## Project table of point defects in crystals that contain oxygen with gap between filled and empty levels and outward shift of the neighbours

This table holds the gap between filled and empty levels and outward shift of the neighbours for 10 point defects in crystals that contain oxygen. None of it is measured: the numbers were computed with PBEsol, using VASP.

| crystal | crystal structure | defect | gap between filled and empty levels (eV) | mean outward shift of neighbours (Å) |
|---|---|---|---|---|
| HfGeO4 | I4_1/a | Hf vacancy, cell of 23 atoms | 3.419 | 0.3 |
| In2Si2O7 | C2/m | O vacancy (site 1 of 3), cell of 32 atoms | 2.454 | 0.2 |
| ZrTi3O8 | Cm | Ti vacancy (site 3 of 3), cell of 35 atoms | 0.000 | 0.1 |
| MgZnSiO4 | Imma | Zn vacancy, cell of 27 atoms | 0.000 | 0.1 |
| ZrHfO4 | P-4m2 | Zr-on-Hf antisite, cell of 24 atoms | 4.148 | 0.0 |
| CdSb2O6 | P-31m | Sb vacancy, cell of 26 atoms | 0.000 | -0.1 |
| Zr3TiO8 | Immm | Ti-on-Zr antisite (site 1 of 2), cell of 36 atoms | 2.505 | -0.1 |
| Y2TaNbO8 | C2 | Nb-on-Y antisite (site 1 of 2), cell of 24 atoms | 0.000 | -0.1 |
| CuAg7O4 | R-3m | Ag vacancy (site 3 of 3), cell of 23 atoms | 0.000 | -0.2 |
| SiO2 | C2 | O vacancy (site 5 of 5), cell of 35 atoms | 4.648 | -0.2 |

Knowing the gap between filled and empty levels of a crystal here does not tell you much about its outward shift of the neighbours.